Table of surface energy, work function, mean nearest-neighbour distance and density of states near the Fermi level for films with (001) faces that contain tin

For 10 films with (001) faces that contain tin, the surface energy, work function, mean nearest-neighbour distance and density of states near the Fermi level were calculated with PBE, using VASP, and are collected in the following table.

```json
[
  {"crystal": "SnTeS(001)", "crystal structure": "F-43m", "film": "16.9 Å", "surface energy (J/m²)": 0.2, "work function (eV)": 5.18, "mean nearest-neighbour distance (Å)": 2.706, "DOS within 0.2 eV of the Fermi level (states/eV per atom)": 0.282},
  {"crystal": "CuAuSn(001)", "crystal structure": "I4/mmm", "film": "13.0 Å", "surface energy (J/m²)": 0.6, "work function (eV)": 4.48, "mean nearest-neighbour distance (Å)": 2.746, "DOS within 0.2 eV of the Fermi level (states/eV per atom)": 0.339},
  {"crystal": "Ni3CuSn2(001)", "crystal structure": "Immm", "film": "6.4 Å", "surface energy (J/m²)": 0.8, "work function (eV)": 4.39, "mean nearest-neighbour distance (Å)": 2.560, "DOS within 0.2 eV of the Fermi level (states/eV per atom)": 0.891},
  {"crystal": "Ni3Ag2Sn2(001)", "crystal structure": "C2/m", "film": "5.1 Å", "surface energy (J/m²)": 1.0, "work function (eV)": 4.36, "mean nearest-neighbour distance (Å)": 2.533, "DOS within 0.2 eV of the Fermi level (states/eV per atom)": 0.924},
  {"crystal": "Ag3Sn(001)", "crystal structure": "Pmmn", "film": "10.5 Å", "surface energy (J/m²)": 0.5, "work function (eV)": 4.35, "mean nearest-neighbour distance (Å)": 2.927, "DOS within 0.2 eV of the Fermi level (states/eV per atom)": 0.304},
  {"crystal": "CuAuSn2(001)", "crystal structure": "Pnnm", "film": "4.4 Å", "surface energy (J/m²)": 0.6, "work function (eV)": 4.29, "mean nearest-neighbour distance (Å)": 2.684, "DOS within 0.2 eV of the Fermi level (states/eV per atom)": 0.571},
  {"crystal": "AuSn4(001)", "crystal structure": "Ccce", "film": "13.3 Å", "surface energy (J/m²)": 0.4, "work function (eV)": 4.23, "mean nearest-neighbour distance (Å)": 2.838, "DOS within 0.2 eV of the Fermi level (states/eV per atom)": 0.569},
  {"crystal": "Ni3Cu2Sn2(001)", "crystal structure": "C2/m", "film": "14.5 Å", "surface energy (J/m²)": 1.0, "work function (eV)": 4.22, "mean nearest-neighbour distance (Å)": 2.459, "DOS within 0.2 eV of the Fermi level (states/eV per atom)": 0.652},
  {"crystal": "PtSn4(001)", "crystal structure": "Ccce", "film": "6.5 Å", "surface energy (J/m²)": 0.6, "work function (eV)": 4.09, "mean nearest-neighbour distance (Å)": 2.673, "DOS within 0.2 eV of the Fermi level (states/eV per atom)": 0.520},
  {"crystal": "Sn(001)", "crystal structure": "I4_1/amd", "film": "12.1 Å", "surface energy (J/m²)": 0.4, "work function (eV)": 4.05, "mean nearest-neighbour distance (Å)": 3.092, "DOS within 0.2 eV of the Fermi level (states/eV per atom)": 0.540}
]
```

The mean nearest-neighbour distance and the surface energy broadly run in opposite directions: the crystals with a larger mean nearest-neighbour distance mostly have a lower surface energy. This does not hold for Ag3Sn(001) and SnTeS(001). The mean nearest-neighbour distance of Ag3Sn(001) is larger (2.927 Å against 2.706 Å), but its surface energy is higher, at 0.5 J/m² against 0.2 J/m². Of all crystals listed, Sn(001) has the largest mean nearest-neighbour distance, at 3.092 Å, and Ni3Cu2Sn2(001) the smallest, at 2.459 Å. A clear difference in surface energy (0.2 J/m² against 0.6 J/m²) is found between SnTeS(001) and CuAuSn2(001), even though their mean nearest-neighbour distances (2.706 Å and 2.684 Å) are close.